Crystals of space group P3m1: lattice parameter a, band gap and formation energy

For this exercise, 13 crystals of space group P3m1 were calculated with PBE+D3 in VASP, and the table gives their lattice parameter a, band gap and formation energy.

| crystal | a (Å) | band gap (eV) | formation energy (eV/atom) |
|---|---|---|---|
| GaCuO2 | 3.21 | 0.00 | -1.06 |
| Al6PN5 | 3.21 | 0.00 | -1.17 |
| Ga6PN5 | 3.29 | 0.00 | -0.39 |
| AlBP2 | 3.50 | 0.42 | -0.24 |
| GaBP2 | 3.50 | 0.32 | -0.17 |
| Al4TeSe2S | 3.80 | 0.86 | -0.64 |
| Ga4TeSe2S | 3.84 | 0.60 | -0.53 |
| Be3Cd3Se5S | 3.91 | 0.96 | -0.61 |
| Ga4Te2SeS | 3.93 | 0.22 | -0.46 |
| In4TeSe2S | 4.11 | 0.23 | -0.48 |
| CaLiGaAs2 | 4.18 | 0.00 | -0.84 |
| Ga4In2SbAs5 | 4.19 | 0.00 | -0.24 |
| Cd3Hg3Se5S | 4.31 | 0.00 | -0.39 |

In this table, the formation energy and the band gap show no clear relation. The band gap decreases steadily down the group: Al4TeSe2S 0.86 eV, Ga4TeSe2S 0.60 eV, In4TeSe2S 0.23 eV. If we separate the 6 crystals that contain sulfur from the rest, the mean band gap is 0.48 eV for the first group and 0.11 eV for the second.

Calculated band gaps from PBE+D3 are generally smaller than measured band gaps.